Calculations with PBE in VASP 6.6.1 provided the density of states near the Fermi level, band gap and volume per atom of 11 crystals of space group R3, which are summarized in the table below.

| crystal | DOS within 0.2 eV of the Fermi level (states/eV per atom) | band gap (eV) | volume per atom (Å³) |
|---|---|---|---|
| Co3RuSi4 | 0.56 | 0.0 | 11.568 |
| Al3GaPd4 | 0.25 | 0.0 | 14.859 |
| ScMnBi2O6 | 0.40 | 0.0 | 13.368 |
| Fe3RuSn4 | 1.01 | 0.0 | 16.811 |
| Ni3PdSi4 | 0.36 | 0.0 | 12.332 |
| Co3PdSi3Ge | 0.44 | 0.0 | 12.135 |
| MnAl3O6 | 0.44 | 0.0 | 9.152 |
| TaMnMoP3 | 0.64 | 0.0 | 14.332 |
| TiCr3Si4 | 0.71 | 0.0 | 12.811 |
| Ti3FeSi4 | 0.67 | 0.0 | 14.197 |
| SrCrFeAsO6 | 0.33 | 0.0 | 12.651 |

The volume per atom ranges from 9.152 Å³ for MnAl3O6 to 16.811 Å³ for Fe3RuSn4. The volume per atom does not follow the density of states near the Fermi level in any evident way for this set of crystals. Averaged over the 3 crystals that contain iron, the volume per atom is 14.553 Å³. For the remaining crystals the average is 12.570 Å³.

With PBE, calculated volumes are usually a little larger than measured volumes, which makes the densities slightly too low.